# Densities of states near the Fermi level of crystals that contain tungsten

Below, the table shows the densities of states near the Fermi level of 8 crystals that contain tungsten, as we calculate them with LDA in Quantum ESPRESSO 7.5. The crystal structures come from an earlier relaxation with PBE+D3(BJ). The formula of each crystal fixes its mean atomic mass, so this column is not a result of the calculations.

| crystal | mean atomic mass (u) | DOS within 0.2 eV of the Fermi level (states/eV per atom) |
|---|---|---|
| ReWTeSe3 (P3m1) | 122 | 0.593 |
| HfWSeS3 (P3m1) | 90 | 0.165 |
| WSnTeS3 (P3m1) | 88 | 0.150 |
| TiWTe2Se2 (P3m1) | 107 | 0.401 |
| HfWSe4 (P-6m2) | 113 | 0.180 |
| PtW2S6 (P3m1) | 84 | 0.352 |
| W2SnS6 (P3m1) | 75 | 0.102 |
| TaWSe3S (P3m1) | 106 | 0.448 |

The highest density of states near the Fermi level we find is that of ReWTeSe3, 0.593 states/eV per atom, and the lowest density of states near the Fermi level is that of W2SnS6, 0.102 states/eV per atom. As a rule, the table shows a higher density of states near the Fermi level for crystals whose mean atomic mass is higher.

The trend breaks for HfWSeS3 and PtW2S6. Although the mean atomic mass of HfWSeS3 is higher (90 u, compared with 84 u for PtW2S6), the density of states near the Fermi level of HfWSeS3 is lower (0.165 states/eV per atom, compared with 0.352 states/eV per atom). The mean density of states near the Fermi level is 0.357 states/eV per atom for the 5 crystals that contain selenium, compared with 0.201 states/eV per atom for the rest of the table.